**Outward shift of the neighbours and maximum shift of a host atom in a set of point defects in crystals that contain cobalt**

The following table covers 15 point defects in crystals that contain cobalt. Their outward shift of the neighbours and maximum shift of a host atom are not measured values but results of PBEsol calculations that I carried out with the unnamed code.

| crystal | crystal structure | defect | mean outward shift of neighbours (Å) | max. shift of a host atom (Å) |
|---|---|---|---|---|
| CoMoTeO6 | – | O vacancy (1-fold site), sheet, cell of 35 atoms | 0.2 | 2.994 |
| Ti2Al3Co | Pmm2 | Al vacancy (site 2 of 6), cell of 47 atoms | -0.1 | 0.466 |
| TaCo2 | R-3m | Ta vacancy, +1% biaxial strain in the (111) plane, cell of 23 atoms | 0.0 | 0.297 |
| CoTe2 | Pnnm | Te vacancy, cell of 23 atoms | 0.2 | 0.288 |
| YCo2Ge2 | I4/mmm | Co vacancy, cell of 24 atoms | -0.3 | 0.264 |
| Co2SiGe | P2_1 | Ge vacancy (next to 7 Co, 3 Ge and 3 Si), cell of 31 atoms | 0.0 | 0.167 |
| CoNi2Si6 | Immm | Ni vacancy, cell of 35 atoms | -0.1 | 0.126 |
| Al6CoNiCu2 | P3m1 | Al vacancy (next to 6 Al, 4 Cu and 1 Ni), cell of 29 atoms | 0.0 | 0.118 |
| Al3CoRu2 | Cmmm | Al vacancy (14-fold site), cell of 23 atoms | 0.0 | 0.116 |
| TaNbCo6 | P-6m2 | Co vacancy (site 2 of 2), cell of 23 atoms | 0.0 | 0.088 |
| Al10Co3PtRh | Pm | Co vacancy (next to 8 Al, 1 Co and 1 Rh), cell of 29 atoms | 0.0 | 0.081 |
| LiCo2 | P6_3/mmc | Co vacancy (site 1 of 2), cell of 35 atoms | -0.1 | 0.053 |
| Al3CoNi2 | P-3m1 | Ni-on-Al antisite (next to 2 Co and 6 Ni), cell of 36 atoms | 0.0 | 0.049 |
| Al6CoRh2Ru3 | Cmmm | Ru vacancy (site 1 of 2), cell of 35 atoms | 0.0 | 0.047 |
| AlCo | C2/m | Co-on-Al antisite, cell of 36 atoms | 0.0 | 0.047 |

I find no clear connection between the outward shift of the neighbours and the maximum shift of a host atom of these crystals.